Calculations with r2SCAN+rVV10 in the unnamed plane-wave code gave the maximum atomic spin moment and gap between filled and empty levels of 17 point defects in crystals that contain oxygen. The table below shows the results.

```
crystal    crystal structure                                      defect  max. spin moment of an atom (μB)  gap between filled and empty levels (eV)
TiNiO3                   R-3                                    12.5% Fe                             3.480                                      0.37
BiFeO3                   R3c                  Te-doped, cell of 40 atoms                             3.858                                      0.00
NbGaO4                  C2/m                                      25% Zn                             0.252                                      0.30
Ti3PbO7               P2_1/m                  In-doped, cell of 44 atoms                             0.131                                      0.00
BaCu2O2             I4_1/amd                  Co-doped, cell of 30 atoms                             1.799                                      0.99
BaZrO3                I4/mcm                   Y-doped, cell of 40 atoms                             0.077                                      0.00
LaOF                    R-3m                La vacancy, cell of 23 atoms                             0.766                                      0.76
MoO3                    Pnma                                    12.5% Mn                             0.787                                      0.67
ScAlBi2O6                 R3                  Sn-doped, cell of 30 atoms                             0.165                                      0.29
ScAl3O6                   R3  Al vacancy (site 1 of 3), cell of 39 atoms                             0.497                                      0.48
LiLa2FeO6                R-3                  Ir-doped, cell of 40 atoms                             2.412                                      0.00
CaTiO3                  Pnma                   P-doped, cell of 40 atoms                             0.425                                      0.66
SrWO4               I4_1/amd                                     12.5% V                             0.229                                      0.33
CrO3                    Ama2                Cr vacancy, cell of 31 atoms                             0.548                                      0.89
NiO                rock salt                   C-doped, cell of 32 atoms                             1.695                                      0.00
PbO2                    Pbcn                  In-doped, cell of 24 atoms                             0.465                                      0.00
ScInO3                   R32                In vacancy, cell of 39 atoms                             0.641                                      0.42
```

These crystals show no clear trend in the maximum atomic spin moment with the gap between filled and empty levels.